Here we compare maximum gap near the Fermi level, change in volume per atom and distance to the site's neighbours for 8 phosphorus-doped crystals. The values come from calculations with r2SCAN, run in VASP.

```
crystal    crystal structure                     defect  max. gap near the Fermi level (eV)  change in volume (%)  mean distance to neighbours (Å)
Tl3AsSe3                 R3m  P-doped, cell of 28 atoms                                0.59                −0.904                             2.26
Si11Ge                  Pmm2  P-doped, cell of 24 atoms                                0.55                −1.087                             2.34
Si7Ge                    R3m  P-doped, cell of 32 atoms                                0.64                −1.145                             2.35
Si7Sn                  P-4m2  P-doped, cell of 32 atoms                                0.20                −0.732                             2.35
CoSbS                  P2_13  P-doped, cell of 24 atoms                                0.53                −0.232                             2.36
Al3Ga4As7                R3m  P-doped, cell of 42 atoms                                1.35                −0.568                             2.39
AlAs             zinc blende  P-doped, cell of 54 atoms                                0.45                 0.310                             2.52
K2S             antifluorite  P-doped, cell of 24 atoms                                1.71                 1.766                             3.29
```

Look at change in volume per atom and distance to the site's neighbours side by side. A larger change in volume per atom usually comes with a larger distance to the site's neighbours. One exception is P-doped Tl3AsSe3 compared with P-doped Si7Ge. The change in volume per atom of P-doped Tl3AsSe3 is larger (−0.904 % against −1.145 %). Its distance to the site's neighbours, 2.26 Å, is still smaller than the 2.35 Å of P-doped Si7Ge. At the top of the range is P-doped K2S, with the largest distance to the site's neighbours: 3.29 Å. At the bottom is P-doped Tl3AsSe3, with 2.26 Å.